**Table of volume per atom and transverse speed of sound for crystals of space group Pm that contain nitrogen**

For this part of the report, 10 crystals of space group Pm that contain nitrogen were calculated with MACE-MPA-0+D3(BJ) in MACE 0.3.16, and their volume per atom and transverse speed of sound are given in the table. The mean atomic mass in the table was not a result of the calculations but followed directly from the formula of each crystal.

| crystal | mean atomic mass (u) | volume per atom (Å³) | transverse speed of sound (km/s) |
|---|---|---|---|
| Al5Ga3In2N10 | 35.69 | 9.490 | 4.65 |
| Al3Ga5In2N10 | 39.96 | 9.734 | 4.25 |
| Si3Ge2SnN8 | 32.88 | 11.918 | 4.06 |
| ZrZnAl2N4 | 33.32 | 12.002 | 3.91 |
| HfZnAl2N4 | 44.23 | 11.887 | 3.59 |
| Lu2AlGaIn2N6 | 63.36 | 11.367 | 3.42 |
| Y2AlGaIn2N6 | 49.02 | 11.940 | 3.30 |
| SiGe2Sn3N8 | 45.82 | 14.216 | 2.80 |
| Hf3Si3N8 | 52.27 | 13.145 | 2.25 |
| Zr3Si3N8 | 33.57 | 13.532 | 2.17 |

The highest transverse speed of sound in the table was found for Al5Ga3In2N10, at 4.65 km/s, while the lowest transverse speed of sound was that of Zr3Si3N8, at 2.17 km/s. I found that a larger volume per atom usually went together with a lower transverse speed of sound. An exception to this was Si3Ge2SnN8: its volume per atom (11.918 Å³) was larger than that of Lu2AlGaIn2N6 (11.367 Å³), but its transverse speed of sound (4.06 km/s) was higher than that of Lu2AlGaIn2N6 (3.42 km/s).